# Computed work function and density of states near the Fermi level for a set of films that contain zirconium

For 11 films that contain zirconium, the work function and density of states near the Fermi level were computed with LDA. The program used was CP2K 2026.2. The table summarises the results. The crystal structures used here had previously been relaxed with PBE.

```
crystal        crystal structure   film  work function (eV)  DOS within 0.2 eV of the Fermi level (states/eV per atom)
Zr2Zn(100)                I4/mmm  8.2 Å                 3.8                                                        1.2
ZrTiSi2(100)              Pmn2_1  5.6 Å                 4.1                                                        0.6
ZrTiN(010)                  Cmmm  3.8 Å                 3.7                                                        1.0
ZrGa2(010)                  Cmmm  6.5 Å                 4.3                                                        0.4
ZrTi3N4(010)                C2/m  4.6 Å                 3.6                                                        0.5
ZrTiSi4(110)                F222  8.6 Å                 4.2                                                        0.7
Zr2NiP(010)               P2_1/m  5.5 Å                 3.8                                                        1.2
Zr4C3N(11-20)               R-3m  5.0 Å                 3.8                                                        0.5
Zr2CN(10-10)                R-3m  5.7 Å                 4.1                                                        0.6
Zr2CO(10-10)                R-3m  4.7 Å                 4.1                                                        0.7
Zr2Al(101)                I4/mcm  4.2 Å                 4.1                                                        1.5
```

In this table, work function and density of states near the Fermi level show no clear relation to each other. The density of states near the Fermi level ranges from 0.4 states/eV per atom for ZrGa2(010) to 1.5 states/eV per atom for Zr2Al(101).